Using AM05 in Quantum ESPRESSO, we obtain the band gaps of 8 crystals that contain oxygen. The table below lists the results. The calculations start from crystal structures relaxed with r2SCAN. The formula fixes the mean atomic mass, so this column does not depend on the calculations.

```
crystal    structure  band gap (eV)  mean atomic mass (u)
Ba3SiO         Pm-3m          0.000                 91.21
WO2         I4_1/amd          0.000                 71.95
TaPb2BiO6     P4/mmm          0.000                 90.03
Ba3AlO5       I4/mcm          0.000                 57.66
Ag3PO3           R3c          0.978                 57.51
CaTiO3        I4/mcm          2.324                 27.19
LaYSc2O6      P4/mmm          2.533                 41.37
HfTiGe2O8        I-4          2.717                 41.63
```

The mean atomic mass and the band gap largely run against each other: a higher mean atomic mass usually comes with a smaller band gap. An exception is HfTiGe2O8: its mean atomic mass of 41.63 u is higher than that of CaTiO3 (27.19 u), while its band gap of 2.717 eV is larger than that of CaTiO3 (2.324 eV).

Measured band gaps are usually larger than those that AM05 gives.